Results for tellurium-doped crystals: maximum gap near the Fermi level and distance to the site's neighbours

We start with 12 tellurium-doped crystals. Their maximum gap near the Fermi level and distance to the site's neighbours were calculated with PBEsol in VASP, and the table shows the results.

```
crystal	crystal structure	defect	max. gap near the Fermi level (eV)	mean distance to neighbours (Å)
BP	wurtzite	Te-doped, cell of 36 atoms	0.86	2.1841
B3Sb2P	P3m1	Te-doped, +1% biaxial strain in the (0001) plane, cell of 24 atoms	0.49	2.2598
Al2O3	R-3c	Te-doped, cell of 40 atoms	1.97	2.2827
PtP2	Pa-3	Te-doped, cell of 48 atoms	1.02	2.5138
As2S3	–	Te-doped, sheet, cell of 20 atoms	2.00	2.6304
GaP	zinc blende	Te-doped, cell of 32 atoms	1.21	2.6505
GaAlAs2	Cm	Te-doped, cell of 24 atoms	0.72	2.6970
Al2GaAs3	Imm2	Te-doped, cell of 30 atoms	1.33	2.6987
AlSb	wurtzite	Te-doped, −0.75% biaxial strain in the (0001) plane, cell of 36 atoms	0.99	2.7347
Cd4Se3S	P3m1	Te-doped, cell of 32 atoms	0.46	2.7582
Al4GaSb3P2	R3m	Te-doped, cell of 30 atoms	0.21	2.7685
InS	–	Te-doped, sheet, cell of 36 atoms	1.86	2.7970
```

We looked for a connection between maximum gap near the Fermi level and distance to the site's neighbours in these data but found none that is clear. The 3 crystals that contain antimony have a mean maximum gap near the Fermi level of 0.56 eV, while the rest average 1.27 eV.